This table gives Fermi velocity, density of states near the Fermi level and formation energy for 12 crystals of space group Pmm2. None of these values are measured. They come from PBEsol calculations carried out in Quantum ESPRESSO. Keep in mind that the mean atomic mass is taken from the formula and is not an outcome of the calculations.

```
crystal,mean Fermi velocity (×10⁵ m/s),DOS within 0.2 eV of the Fermi level (states/eV per atom),mean atomic mass (u),formation energy (eV/atom)
TaCrN2,2.613,0.454,65.24,-0.96
NiCu2Ag,4.689,0.546,73.41,0.15
CoCu2Ag,2.937,0.888,73.47,0.28
IrMo3,3.645,1.033,120.02,0.05
Ni3Ir,1.943,1.609,92.07,0.05
Cu2AgIr,3.697,0.761,106.80,0.26
TiAlCoCu,3.166,0.748,49.33,-0.21
Cu2AgRh,3.727,0.758,84.47,0.18
NiCu2Pt,2.743,0.998,95.22,-0.05
AlBPN,8.568,0.164,20.69,-0.43
InBAsP,5.106,0.264,57.88,0.13
TiTaGe2,5.739,0.449,93.52,-0.37
```

The density of states near the Fermi level ranges from 0.164 states/eV per atom for AlBPN to 1.609 states/eV per atom for Ni3Ir. The Fermi velocity and the density of states near the Fermi level tend to move in opposite directions here: a higher Fermi velocity usually comes with a lower density of states near the Fermi level. IrMo3 and TaCrN2 go against this trend. IrMo3 has the higher Fermi velocity of the two (3.645 ×10⁵ m/s against 2.613 ×10⁵ m/s), yet its density of states near the Fermi level (1.033 states/eV per atom) is higher than that of TaCrN2 (0.454 states/eV per atom). The mean density of states near the Fermi level is 1.134 states/eV per atom for the 3 crystals that contain iridium and 0.585 states/eV per atom for all others. Keep in mind that these calculations say nothing about whether each crystal can be made. Some of them are known only from calculations.